# Crystals that contain germanium compared by minimum direct gaps

We calculate the minimum direct gaps of 13 crystals that contain germanium with SCAN, using VASP, and collect the results in the table below. A relaxation with r2SCAN provides the crystal structures used here. Unlike the other columns, the mean atomic mass comes directly from the formula rather than from the calculations.

| crystal | mean atomic mass (u) | minimum direct gap (eV) |
|---|---|---|
| Si3GeO8 (P312) | 24 | 5.3 |
| HfSiGeO6 (P2) | 42 | 5.1 |
| GeO2 (P6_222) | 35 | 3.8 |
| SiGeSnS6 (Cc) | 46 | 2.3 |
| GeSiC2 (P-4m2) | 31 | 1.8 |
| Ba3GeSe4 (P4/mmm) | 100 | 1.4 |
| Be2GeSnAs4 (I-4) | 64 | 1.2 |
| Si3Ge (Pmma) | 39 | 0.9 |
| Si7Ge (C2/m) | 34 | 0.9 |
| Cd2Ag4GeSnS8 (Pm) | 69 | 0.8 |
| Si4Ge (I-4m2) | 37 | 0.8 |
| HgGeH2O4 (Pmc2_1) | 42 | 0.7 |
| Si3Ge (Pmc2_1) | 39 | 0.6 |

Of all crystals listed, Si3GeO8 shows the largest minimum direct gap, at 5.3 eV, while Si3Ge (Pmc2_1) shows the smallest, at 0.6 eV. We find no clear connection between the mean atomic mass and the minimum direct gap of these crystals. Averaged over the 4 crystals that contain oxygen, the minimum direct gap is 3.7 eV, compared with 1.2 eV for the rest.